**Extinction coefficient at 193 nm and volume per atom across crystals that contain copper, as calculated**

Each of the 9 crystals that contain copper in this table has its extinction coefficient at 193 nm and volume per atom from an r2SCAN calculation run in VASP.

| crystal | structure | extinction coefficient at 193 nm | volume per atom (Å³) |
|---|---|---|---|
| ZnGa2In2CuO8 | Pm | 0.517 | 11.675 |
| CuAsN2 | P1 | 1.272 | 11.803 |
| AlCuS2 | P6_3/mmc | 1.406 | 18.453 |
| Cu2GeS3 | Cc | 1.493 | 18.262 |
| ZnCuS2 | P3m1 | 1.601 | 18.429 |
| TlCuS2 | P-4m2 | 1.669 | 22.300 |
| In4Cu4Se5S3 | Imm2 | 1.713 | 23.268 |
| ZnCuAgSiSe4 | I-4 | 1.749 | 22.610 |
| Cu2HgGeTe2S2 | Fmm2 | 1.908 | 24.183 |

ZnGa2In2CuO8 has the lowest extinction coefficient at 193 nm in the set, 0.517, while that of Cu2HgGeTe2S2 is the highest, at 1.908. A larger volume per atom generally goes with a higher extinction coefficient at 193 nm here, although individual crystals may not follow it.

One pair that goes against it is AlCuS2 and Cu2GeS3. Although AlCuS2 has the larger volume per atom, 18.453 Å³ compared with 18.262 Å³, its extinction coefficient at 193 nm of 1.406 is lower than the 1.493 of Cu2GeS3. The volume per atom of ZnGa2In2CuO8 is 11.675 Å³, almost that of CuAsN2, 11.803 Å³. Their extinction coefficients at 193 nm, 0.517 and 1.272, are clearly apart. Averaged over the 6 crystals that contain sulfur, the extinction coefficient at 193 nm comes to 1.632. For the others it is 1.179.